Crystals of the CsCl type compared by density and lattice parameter a

The table lists density and lattice parameter a for 6 crystals of the CsCl type, calculated with revPBE+D3(BJ) in the unnamed code. Mean atomic masses are listed for reference. They follow from the formula alone.

```
crystal  density (g/cm³)  mean atomic mass (u)  a (Å)
PbTe                 9.3                167.40  3.914
NaCl                 2.4                 29.22  3.437
HfPd                13.4                142.46  3.284
TiNi                 6.9                 53.28  2.950
AlNi                 6.2                 42.84  2.840
LiO                  2.6                 11.47  2.441
```

Of all entries, PbTe has the largest lattice parameter a (3.914 Å) and LiO the smallest lattice parameter a (2.441 Å). There is a tendency for the mean atomic mass to be higher in crystals whose lattice parameter a is larger. Compare NaCl with TiNi. With 3.437 Å, NaCl has a larger lattice parameter a than TiNi (2.950 Å), and still its mean atomic mass of 29.22 u is lower than that of TiNi, which is 53.28 u.